Listed are 13 point defects in crystals that contain tin with their outward shift of the neighbours, defect formation energy and gap between filled and empty levels, as calculated with PBE in the unnamed plane-wave code.

| crystal | crystal structure | defect | mean outward shift of neighbours (Å) | defect formation energy (eV) | gap between filled and empty levels (eV) |
|---|---|---|---|---|---|
| SnO2 | P4_2/nmc | O vacancy, cell of 23 atoms | -0.237 | 0.5 | 1.076 |
| Rb2SnO2 | P2_12_12_1 | Rb vacancy (4-fold site), cell of 39 atoms | 0.140 | 2.2 | 0.000 |
| Zn2SnO4 | spinel | O vacancy, cell of 27 atoms | 0.061 | 2.4 | 0.595 |
| Ge3SnTe2Se2 | Pm | Te-on-Se antisite (3-fold site), cell of 32 atoms | 0.125 | 0.4 | 0.291 |
| Si7Ge4Sn | Cm | Sn-on-Si antisite (site 7 of 7), cell of 24 atoms | 0.149 | 0.4 | 0.237 |
| Zn2GeSnO6 | R3 | Ge-on-Zn antisite (site 1 of 2), cell of 40 atoms | 0.150 | 1.9 | 0.542 |
| Sn4Se7S | – | S-on-Se antisite (site 4 of 7), sheet, cell of 36 atoms | -0.008 | 0.0 | 0.810 |
| Cs2SnCl6 | Fm-3m | Sn vacancy, cell of 35 atoms | -0.377 | 6.8 | 0.762 |
| Sn4TeSe2S5 | Cm | S vacancy (site 3 of 4), cell of 23 atoms | 0.093 | 0.9 | 0.314 |
| SiGe4SnN8 | P1 | Si-on-Ge antisite (site 3 of 4), cell of 28 atoms | -0.099 | -2.3 | 1.392 |
| ZrSi2Ge2SnN8 | Pm | Si-on-Ge antisite (site 2 of 2), cell of 28 atoms | -0.088 | -2.2 | 1.869 |
| ZrSnSe2S2 | – | S vacancy, sheet, cell of 35 atoms | 0.466 | 0.3 | 0.000 |
| Si4SnC5 | I-4m2 | Si-on-C antisite (site 3 of 3), cell of 50 atoms | 0.258 | 2.9 | 0.579 |

The outward shift of the neighbours ranges from -0.377 Å for the Sn vacancy in Cs2SnCl6 to 0.466 Å for the S vacancy in ZrSnSe2S2. A larger gap between filled and empty levels generally goes with a smaller outward shift of the neighbours in this set. The trend does not hold for the Si-on-Ge antisite in ZrSi2Ge2SnN8 and the Sn vacancy in Cs2SnCl6. With 1.869 eV against 0.762 eV, the gap between filled and empty levels of the Si-on-Ge antisite in ZrSi2Ge2SnN8 is larger, while its outward shift of the neighbours, -0.088 Å against -0.377 Å, is larger. The Si-on-C antisite in Si4SnC5 is a further exception: its gap between filled and empty levels is larger than that of the Rb vacancy in Rb2SnO2 (0.579 eV against 0.000 eV), yet its outward shift of the neighbours is larger (0.258 Å against 0.140 Å).